Electron affinity, band gap and ionisation energy of films that contain tin

The table lists electron affinity, band gap and ionisation energy for 17 films that contain tin. All values were calculated with PBE in VASP 6.6.1.

| crystal | crystal structure | film | electron affinity (eV) | band gap (eV) | ionisation energy (eV) |
|---|---|---|---|---|---|
| SnO2(010) | – | 12 Å, O at the surface | 6.35 | 0.9 | 7.259 |
| HfSn3O8(010) | Cmmm | 10.3 Å | 6.00 | 1.1 | 7.111 |
| TiSnO4(010) | Cmmm | 10.1 Å | 5.61 | 1.5 | 7.105 |
| ZnSnO3(100) | C2/m | 18.9 Å | 5.53 | 0.6 | 6.083 |
| CsRbSnBr6(110) | F-43m | 15.7 Å | 5.14 | 1.5 | 6.637 |
| PtSnSe4(110) | Imma | 10.9 Å | 5.12 | 0.4 | 5.514 |
| BaSn2PbO6(100) | I-42m | 11.7 Å | 4.89 | 0.9 | 5.774 |
| Cs2SnI4Br2(101) | I4/mmm | 6.8 Å | 4.88 | 0.8 | 5.721 |
| GeSnTeS(11-20) | R3m | 6.3 Å | 4.15 | 0.6 | 4.751 |
| Sn2PbS3(10-10) | P-3m1 | 14.5 Å | 4.05 | 0.8 | 4.801 |
| GeSn(110) | zinc blende | 8.6 Å, H-capped | 4.02 | 0.5 | 4.554 |
| Ge4SnTe4S(010) | Cm | 4.2 Å | 3.90 | 0.9 | 4.773 |
| Sn5Se3S2(11-20) | R-3m | 8.4 Å | 3.72 | 0.9 | 4.626 |
| SnPbTeS(100) | Pmmn | 8.7 Å | 3.70 | 0.4 | 4.149 |
| PbSnS2(110) | Pmc2_1 | 14.8 Å | 3.52 | 1.2 | 4.773 |
| CdSn2O3(100) | C2/m | 4.6 Å | 3.41 | 1.0 | 4.381 |
| Rb2SnO2(100) | P2_12_12_1 | 5.9 Å | 0.98 | 1.9 | 2.875 |

The highest ionisation energy belongs to SnO2(010). The lowest belongs to Rb2SnO2(100). As a tendency, a larger electron affinity goes with a higher ionisation energy. The tendency does not hold for GeSn(110) and PbSnS2(110). GeSn(110) has a larger electron affinity (4.02 eV vs. 3.52 eV). Its ionisation energy is nonetheless lower (4.554 eV vs. 4.773 eV). The mean ionisation energy is 4.646 eV among the 6 crystals that contain sulfur. It is 5.729 eV among the others.